# Point defects in crystals that contain silicon compared by maximum shift of a host atom and outward shift of the neighbours

Listed here are 7 point defects in crystals that contain silicon with their maximum shift of a host atom and outward shift of the neighbours, all calculated at the Tersoff level using LAMMPS 22 Jul 2025.

| crystal | crystal structure | defect | max. shift of a host atom (Å) | mean outward shift of neighbours (Å) |
|---|---|---|---|---|
| Si7Ge5 | R3 | Ge vacancy (site 2 of 5), cell of 23 atoms | 0.20 | 0.19 |
| SiGe2 | P3m1 | Si vacancy (site 2 of 4), cell of 35 atoms | 0.16 | 0.15 |
| Si3Ge | R-3m | Si vacancy (next to 3 Ge and 1 Si), cell of 31 atoms | 0.23 | 0.13 |
| Si5Ge3 | Cm | Ge-on-Si antisite (site 2 of 5), cell of 32 atoms | 0.03 | 0.03 |
| Si2Ge | C2/m | Si-on-Ge antisite (next to 1 Ge and 3 Si), cell of 24 atoms | 0.03 | -0.03 |
| SiGe | P2_1/m | Si-on-Ge antisite (next to 1 Ge and 3 Si), +2% biaxial strain in the (001) plane, cell of 64 atoms | 0.04 | -0.04 |
| Si4Ge3 | R3m | Si vacancy (site 6 of 8), cell of 41 atoms | 2.48 | -0.59 |

Of these crystals, the Ge vacancy in Si7Ge5 has the largest outward shift of the neighbours, at 0.19 Å, whilst the Si vacancy in Si4Ge3 has the smallest outward shift of the neighbours, at -0.59 Å. The outward shift of the neighbours and the maximum shift of a host atom do not appear to be related here in any clear way.